Band gap, effective hole mass and effective electron mass computed for a set of crystals of space group R3

The values of band gap, effective hole mass and effective electron mass shown here for 8 crystals of space group R3 were obtained from calculations with GLLB-SC, run in GPAW 26.7.0. The calculations start from structures that had previously been relaxed with PBEsol.

<table>
<tr><th>crystal</th><th>band gap (eV)</th><th>hole mass (mₑ)</th><th>electron mass (mₑ)</th></tr>
<tr><td>Cd6TeSeS4</td><td>1.80</td><td>0.376</td><td>0.14</td></tr>
<tr><td>Al2Te3</td><td>1.75</td><td>0.475</td><td>0.31</td></tr>
<tr><td>NaLiNb2O6</td><td>5.56</td><td>3.555</td><td>1.38</td></tr>
<tr><td>LiTi2BiO6</td><td>4.29</td><td>2.171</td><td>1.89</td></tr>
<tr><td>ZnCdSi2S6</td><td>2.81</td><td>0.653</td><td>0.64</td></tr>
<tr><td>Nb2PbO6</td><td>4.78</td><td>2.679</td><td>4.50</td></tr>
<tr><td>Mg6TeSeS4</td><td>5.14</td><td>0.899</td><td>0.29</td></tr>
<tr><td>B6PN5</td><td>5.51</td><td>1.185</td><td>0.43</td></tr>
</table>

Crystals with a larger effective electron mass tend to have a larger effective hole mass as well, though not in every case. A departure from this pattern is seen for Al2Te3 and Mg6TeSeS4. Their effective electron masses are 0.31 mₑ and 0.29 mₑ, so Al2Te3 has the larger effective electron mass, but the effective hole masses are 0.475 mₑ and 0.899 mₑ, so the effective hole mass of Al2Te3 is smaller.